The transverse speed of sound and entropy at 298 K of 13 crystals that contain scandium were calculated with PBEsol, using Quantum ESPRESSO, and are collected in the table.

| crystal | transverse speed of sound (km/s) | entropy at 298 K (J/(K·mol of atoms)) |
|---|---|---|
| YScB4 (Pmmm) | 6.21 | 13.32 |
| ScAlN2 (P-4m2) | 4.16 | 13.89 |
| YScSi2O7 (C2) | 4.11 | 15.94 |
| Sc2GaN3 (I4/mmm) | 5.28 | 18.49 |
| Sc3AlO (Pm-3m) | 4.45 | 23.68 |
| ScCu2Si2 (I4/mmm) | 3.71 | 26.30 |
| CaScGeH (P-6m2) | 2.74 | 27.48 |
| ScAs (rock salt) | 3.41 | 29.64 |
| BaScGeH (P-6m2) | 2.41 | 29.74 |
| LiScPd2 (P4/mmm) | 2.45 | 31.15 |
| Na3ScIn2S6 (C2/m) | 2.91 | 31.47 |
| ScAuGe (half-Heusler) | 2.26 | 34.65 |
| ScCu (CsCl type) | 2.83 | 37.57 |

In most cases, the entropy at 298 K is lower where the transverse speed of sound is higher. Comparing ScCu with BaScGeH gives a counterexample. The transverse speed of sound of ScCu (2.83 km/s) exceeds that of BaScGeH (2.41 km/s), while the entropy at 298 K of ScCu (37.57 J/(K·mol of atoms)) is higher than that of BaScGeH (29.74 J/(K·mol of atoms)).